## A table of density, mean nearest-neighbour distance and band gap for crystals that contain sulfur

The table gives calculated density, mean nearest-neighbour distance and band gap for 13 crystals that contain sulfur. The calculations were done in VASP at the OFR2 level. The mean atomic mass column is simply worked out from each formula.

```
crystal    structure  density (g/cm³)  mean atomic mass (u)  mean nearest-neighbour distance (Å)  band gap (eV)
SiS2           I-42d             2.36                  30.7                                2.139            3.1
TiS        NiAs type             4.55                  40.0                                2.465            0.0
ZrSO          P4/nmm             5.69                  46.4                                2.366            0.9
AlAgS2         I-42d             3.97                  49.7                                2.325            2.1
ScCdPS           R3m             3.63                  55.1                                2.488            2.0
NbS        NiAs type             6.75                  62.5                                2.514            0.0
CdS         wurtzite             4.81                  72.2                                2.530            1.3
MgCdTeS           Cm             4.41                  74.1                                2.551            1.5
La2S3          P-3m1             4.81                  74.8                                2.852            2.4
HfS2          Pca2_1             6.98                  80.9                                2.506            1.3
CdPb2SeS2      P-3m1             7.55                 111.7                                2.869            0.7
Pb2SeS        P4/mmm             8.01                 131.4                                3.007            0.3
Lu3Sb2S        P-3m1             9.13                 133.4                                2.867            0.0
```

In general, the band gap goes down as the density goes up, although not in every case. One case that goes against this is HfS2 compared with TiS. With a density of 6.98 g/cm³ against 4.55 g/cm³, HfS2 has the higher density, but its band gap of 1.3 eV is larger than the 0.0 eV of TiS.